## Crystals of space group R3m: minimum direct gap, effective electron mass and effective hole mass

The following table gathers 10 crystals of space group R3m, together with their minimum direct gap, effective electron mass and effective hole mass as calculated at the rSCAN level in VASP. Before these calculations, all structures were relaxed with a different method, PBEsol.

| crystal | minimum direct gap (eV) | electron mass (mₑ) | hole mass (mₑ) |
|---|---|---|---|
| Al3Ga4Sb7 | 0.74 | 0.05 | 0.11 |
| Zn2In2CdO6 | 0.80 | 0.17 | 1.25 |
| AlGaSbP | 0.81 | 0.31 | 0.17 |
| SiGe | 1.08 | 0.26 | 0.19 |
| Al3Ga4As7 | 1.32 | 0.08 | 0.17 |
| Zn3Cd2Te5 | 1.34 | 0.11 | 0.27 |
| Si7SnC8 | 2.63 | 0.45 | 0.61 |
| Al3Ga4N7 | 2.95 | 0.24 | 0.72 |
| Si7GeC8 | 3.31 | 0.46 | 0.60 |
| SiC | 3.41 | 0.50 | 0.60 |

Crystals with a larger effective electron mass tend to have a larger minimum direct gap as well. Not every pair follows the trend. Compare AlGaSbP and Zn3Cd2Te5: the effective electron mass is 0.31 mₑ for AlGaSbP and 0.11 mₑ for Zn3Cd2Te5, while the minimum direct gap is 0.81 eV and 1.34 eV, so here the minimum direct gap is smaller for the crystal whose effective electron mass is larger. A further exception is Zn2In2CdO6. Its effective electron mass of 0.17 mₑ is larger than that of Al3Ga4As7, which has 0.08 mₑ, but its minimum direct gap is smaller, at 0.80 eV compared with 1.32 eV. Of all the crystals here, SiC has the largest minimum direct gap (3.41 eV), while Al3Ga4Sb7 has the smallest (0.74 eV). The 3 crystals that contain carbon have a mean minimum direct gap of 3.12 eV, while the others average 1.29 eV.